**Results for crystals of space group P-3m1 that contain oxygen: maximum atomic spin moment, mean nearest-neighbour distance and formation energy**

The following table gives the maximum atomic spin moment, mean nearest-neighbour distance and formation energy of 15 crystals of space group P-3m1 that contain oxygen, as calculated in VASP with PBE.

```
crystal      max. spin moment of an atom (μB)  mean nearest-neighbour distance (Å)  formation energy (eV/atom)
CdCu2GeO4                                 0.2                               1.9069                     -0.7146
MnNi2O3                                   4.1                               2.1193                     -0.7866
CdCu2SnO4                                 0.2                               1.9256                     -0.7934
CdCu2SiO4                                 0.2                               1.9126                     -0.8176
NaLiNi4O6                                 1.2                               2.0431                     -1.0139
Li2CoNiO4                                 0.8                               1.9993                     -1.3625
HfCdCu2O4                                 0.1                               1.9117                     -1.3869
Cr2MoO9                                   0.1                               1.8202                     -1.4609
ScMnAu2O4                                 3.8                               2.0703                     -1.6322
ScCrAu2O4                                 2.9                               2.0672                     -1.7352
Ba3SrMn4O12                               2.7                               2.1101                     -2.2570
YScMn2O6                                  3.7                               1.9832                     -2.6196
Y3Ti2AlO9                                 0.3                               2.0245                     -3.0318
Gd8SeS3O8                                 6.8                               2.4345                     -3.1329
La3Ti2AlO9                                0.3                               2.0851                     -3.2128
```

Of the crystals in the table, 4 contain manganese. Their mean maximum atomic spin moment is 3.6 μB, while the remaining crystals average 1.2 μB. The maximum atomic spin moment and the mean nearest-neighbour distance mostly move in the same direction. A crystal with a larger maximum atomic spin moment usually also has a larger mean nearest-neighbour distance. Comparing YScMn2O6 with La3Ti2AlO9 shows an exception. The maximum atomic spin moment of YScMn2O6 is larger (3.7 μB against 0.3 μB), while its mean nearest-neighbour distance is smaller (1.9832 Å against 2.0851 Å).